The 21 point defects in crystals that contain nitrogen considered here were each calculated with r2SCAN, using VASP 6.6.1, and their maximum atomic spin moment and defect formation energy are collected in the table.

\begin{tabular}{lrrrr}
\hline
crystal & crystal structure & defect & max. spin moment of an atom (μB) & defect formation energy (eV) \\
\hline
Si3Ge3N8 & Cc & Ge vacancy (site 1 of 3), cell of 27 atoms & 0.71 & 7.678 \\
InAlN2 & P3m1 & In vacancy, cell of 35 atoms & 0.53 & 5.893 \\
AlGaB4N6 & Pm & B vacancy (site 3 of 4), cell of 23 atoms & 0.51 & 7.250 \\
BN & wurtzite & B vacancy, cell of 47 atoms & 0.47 & 7.905 \\
ScAl2N3 & Cm & F interstitial, cell of 37 atoms & 0.45 & -0.847 \\
B6PN5 & R3 & B vacancy (site 4 of 4), cell of 47 atoms & 0.37 & 5.033 \\
Ge2SiN4 & I-42d & N interstitial, cell of 29 atoms & 0.35 & 4.486 \\
Ga3InN4 & P6\_3mc & N interstitial, cell of 49 atoms & 0.35 & 3.725 \\
Al2GaInN4 & P-42m & N interstitial, cell of 65 atoms & 0.33 & 3.800 \\
ScAl2GaN4 & Pm & N interstitial, cell of 33 atoms & 0.30 & 3.014 \\
YSc2InN4 & Pmmm & N interstitial, cell of 33 atoms & 0.29 & 2.346 \\
Al4InN5 & R-3m & Al vacancy (site 2 of 2), cell of 39 atoms & 0.29 & 8.365 \\
ScInN2 & Cm & N interstitial, cell of 37 atoms & 0.28 & 2.689 \\
Mg3BN3 & P4/mmm & Mg vacancy (4-fold site), cell of 55 atoms & 0.26 & 4.773 \\
MgSiN2 & I-42d & Si-on-N antisite, cell of 32 atoms & 0.24 & 8.352 \\
B6P5N & Cm & P vacancy (site 3 of 3), cell of 35 atoms & 0.24 & 4.939 \\
AlGa2N3 & Imm2 & N vacancy (next to 1 Al and 3 Ga), cell of 29 atoms & 0.17 & 4.652 \\
Si3N4 & P6\_3/m & N vacancy (site 1 of 2), cell of 27 atoms & 0.11 & 6.378 \\
Zr3Si3N8 & R3 & N interstitial, cell of 29 atoms & 0.10 & 2.940 \\
GaAlN2 & Cm & N vacancy (site 4 of 6), cell of 35 atoms & 0.08 & 6.628 \\
NaCNO & R3m & Na vacancy, cell of 51 atoms & 0.08 & 5.204 \\
\hline
\end{tabular}

Taken across the table, defect formation energy and maximum atomic spin moment vary without any evident pattern between them. Defect energies are given for neutral defects, taking the pure elements as the source and sink of exchanged atoms.